**Calculated surface energy and mean nearest-neighbour distance of films with (101) faces**

All of the numbers in the following table come from calculations with MEAM, run in LAMMPS 22 Jul 2025. They give the surface energy and mean nearest-neighbour distance of 8 films with (101) faces.

```
crystal      crystal structure    film  surface energy (J/m²)  mean nearest-neighbour distance (Å)
TiAl(101)               P4/mmm   9.2 Å                  1.466                                 2.79
AlNi(101)            CsCl type  12.2 Å                  1.650                                 2.49
NiPt(101)               P4/mmm  13.0 Å                  1.659                                 2.60
Ni2Pd(101)              I4/mmm   5.2 Å                  1.832                                 2.47
CoPt(101)               P4/mmm  13.1 Å                  1.931                                 2.61
Al3Fe4(101)             I4/mmm   8.7 Å                  1.976                                 2.49
FePt(101)               P4/mmm  10.9 Å                  2.322                                 2.61
V8Pt(101)               I4/mmm   5.7 Å                  2.651                                 2.53
```

If we compare the surface energy with the mean nearest-neighbour distance, no clear pattern appears in these data. Of all the crystals listed, V8Pt(101) has the highest surface energy (2.651 J/m²) and TiAl(101) the lowest (1.466 J/m²).